Computed values for crystals of space group Pbcn: Young's modulus, lattice parameter c and bulk modulus

This table covers 6 crystals of space group Pbcn. For each, the Young's modulus, lattice parameter c and bulk modulus were computed with PET-OMat-S. UPET was used.

```
crystal,Young's modulus (GPa),c (Å),bulk modulus (GPa)
SiO2,504.9,4.530,292.1
GeO2,309.6,4.843,214.3
TiO2,208.9,4.932,200.2
SnO2,200.6,5.308,166.7
Ta2B,157.8,5.554,206.6
PbO2,104.1,5.556,102.5
```

When the crystals are sorted by Young's modulus, the order is exactly the reverse of that by lattice parameter c. There is no exception. Of all entries, the lattice parameter c of PbO2 is largest (5.556 Å). That of SiO2 is smallest (4.530 Å).